### Crystals that contain magnesium: volume per atom and band gap

Here are calculated values for 8 crystals that contain magnesium, covering volume per atom and band gap, obtained with PBEsol using Quantum ESPRESSO.

```
crystal   structure  volume per atom (Å³)  band gap (eV)
MgSnO2        P-4m2                  15.3            0.0
SrMg2P2       P-3m1                  22.7            1.3
BaMgTeSe        R3m                  30.1            1.5
MgHgO2        P-4m2                  14.5            0.0
Mg2OsH6       Fm-3m                   8.0            3.2
Ba2MgN2      I4/mmm                  23.1            0.0
Mg2Ge      P6_3/mmc                  19.2            0.0
MgCl2        rutile                  21.6            4.6
```

In this table the volume per atom and the band gap show no clear relation to each other. Of all the entries, BaMgTeSe shows the largest volume per atom (30.1 Å³) and Mg2OsH6 the smallest (8.0 Å³).

As is usual for PBEsol, the calculated band gaps are likely smaller than the measured ones.